Effective hole mass and mean nearest-neighbour distance for a set of sheets that contain bromine

For 6 sheets that contain bromine, the effective hole mass and mean nearest-neighbour distance were calculated with rev-vdW-DF2, using VASP 6.6.1, and are given below.

```
crystal          form  hole mass (mₑ)  mean nearest-neighbour distance (Å)
In2BrCl      3 layers            0.26                                2.944
In2IBr   single layer            0.39                                3.114
InBr     single layer            0.62                                3.016
AlTlBr4      2 layers            0.72                                2.627
BiBr3    single layer            2.44                                2.892
CrBr3    single layer            3.93                                2.502
```

Where the mean nearest-neighbour distance was larger, the effective hole mass was usually smaller. In2IBr and In2BrCl went against this. With a mean nearest-neighbour distance of 3.114 Å, In2IBr exceeded In2BrCl, at 2.944 Å, yet the effective hole mass of In2IBr was 0.39 mₑ and thus larger than the 0.26 mₑ of In2BrCl. No crystal in the table had a mean nearest-neighbour distance above that of In2IBr, which was 3.114 Å, or below that of CrBr3, which was 2.502 Å.